Formation energy and mean nearest-neighbour distance of crystals that contain gallium

We report here the formation energy and mean nearest-neighbour distance of 9 crystals that contain gallium, as calculated at the PBE level in VASP. Mean atomic masses were computed from the chemical formulae and do not depend on the calculations.

```
crystal         structure  mean atomic mass (u)  formation energy (eV/atom)  mean nearest-neighbour distance (Å)
K8NbGaO8             C2/m                  33.5                     -1.4864                                 2.24
Zn3AlGa2Tl3O12         Cm                  55.6                     -1.4215                                 2.00
AlGa2N3            Cmc2_1                  34.7                     -0.7798                                 1.92
Al4Ga4P3N5             Pm                  34.4                     -0.5326                                 2.01
Al2Ga3SbAs4           R3m                  68.5                     -0.3432                                 2.50
Al2Ga2InSb2As3         Cm                  77.7                     -0.2680                                 2.54
Al2GaIn2Sb5            Cm                  96.2                     -0.1401                                 2.73
AlGaIn2Sn8P4        P-6m2                  87.5                      0.0578                                 2.85
GaInN2             P4/nmm                  53.1                      0.2194                                 2.12
```

The largest mean nearest-neighbour distance in the table is that of AlGaIn2Sn8P4 (2.85 Å), and the smallest is that of AlGa2N3 (1.92 Å). In general, the mean atomic mass tends to be higher where the mean nearest-neighbour distance is larger. This tendency is not without exceptions. K8NbGaO8 has a larger mean nearest-neighbour distance than Zn3AlGa2Tl3O12 (2.24 Å against 2.00 Å), yet its mean atomic mass is lower (33.5 u against 55.6 u).